Here we collect 9 films that contain aluminium and their band gap and surface energy. Every value was calculated with PBEsol, using the unnamed code.

```
crystal           crystal structure    film  band gap (eV)  surface energy (J/m²)
GaAlP2(010)                  Pmc2_1  13.3 Å           1.53                  0.899
AlGa2N3(100)                   Imm2   4.7 Å           1.37                  2.193
Al2In2P3N(11-20)               P3m1   9.6 Å           0.84                  0.679
Al3Ga2Sb5(100)                   C2  19.4 Å           0.54                  0.833
AlIn2Cu3O6(010)                C2/m   4.7 Å           0.33                  1.120
TaNbAl6(010)                   C2/m   5.7 Å           0.00                  2.202
AlAgO2(10-10)                  R-3m   5.8 Å           0.00                  2.409
Al5Fe3(110)                  P4/mmm   4.1 Å           0.00                  1.919
AlFe3(111)               Cu3Au type   6.2 Å           0.00                  2.378
```

On the whole, the surface energy and the band gap move in opposite directions: a higher surface energy tends to come with a smaller band gap. GaAlP2(010) and Al2In2P3N(11-20) do not follow this. The surface energy of GaAlP2(010) is higher (0.899 J/m² versus 0.679 J/m²), but its band gap of 1.53 eV is larger than the 0.84 eV of Al2In2P3N(11-20). AlGa2N3(100) and Al3Ga2Sb5(100) also go against the trend: the surface energy of AlGa2N3(100) is higher (2.193 J/m² against 0.833 J/m²), yet its band gap is larger (1.37 eV against 0.54 eV). The mean band gap is 1.15 eV for the 3 crystals that contain gallium and 0.20 eV for all other crystals in the table. Compare AlGa2N3(100) and TaNbAl6(010). Their surface energies are close, 2.193 J/m² and 2.202 J/m², while their band gaps are clearly apart, 1.37 eV and 0.00 eV.